For 11 crystals of three elements, the minimum direct gap, formation energy and mean nearest-neighbour distance given here were obtained from BLYP+D3(BJ) calculations carried out with SIESTA.

| crystal | structure | minimum direct gap (eV) | formation energy (eV/atom) | mean nearest-neighbour distance (Å) |
|---|---|---|---|---|
| SrCaH4 | Pmc2_1 | 4.0 | −0.8726 | 2.31 |
| Ca2PI | R-3m | 1.9 | −1.9052 | 2.94 |
| Sr2PI | R-3m | 1.8 | −1.9268 | 3.12 |
| Ba2PI | R-3m | 1.6 | −1.9129 | 3.31 |
| Mg2PI | R-3m | 1.4 | −1.1117 | 2.72 |
| Ag3PS4 | I-42m | 1.4 | −0.2625 | 2.26 |
| Zn5TeSe4 | I-4m2 | 1.1 | −0.5609 | 2.49 |
| Ga4Se3S | R3m | 0.5 | −0.6727 | 2.46 |
| MgHg4S5 | I-4m2 | 0.3 | −0.8012 | 2.52 |
| In2SeS | R3m | 0.3 | −0.6462 | 2.64 |
| MgHg4Te5 | I-4m2 | 0.2 | −0.2416 | 2.79 |

Among the entries, SrCaH4 has the largest minimum direct gap at 4.0 eV, while MgHg4Te5 has the smallest, at 0.2 eV. The minimum direct gap and the formation energy tend to move in opposite directions: where the minimum direct gap is larger, the formation energy is mostly lower. The tendency does not hold for every pair. Ag3PS4 has the larger minimum direct gap (1.4 eV against 0.3 eV for MgHg4S5), yet its formation energy of −0.2625 eV/atom is higher than that of MgHg4S5, at −0.8012 eV/atom.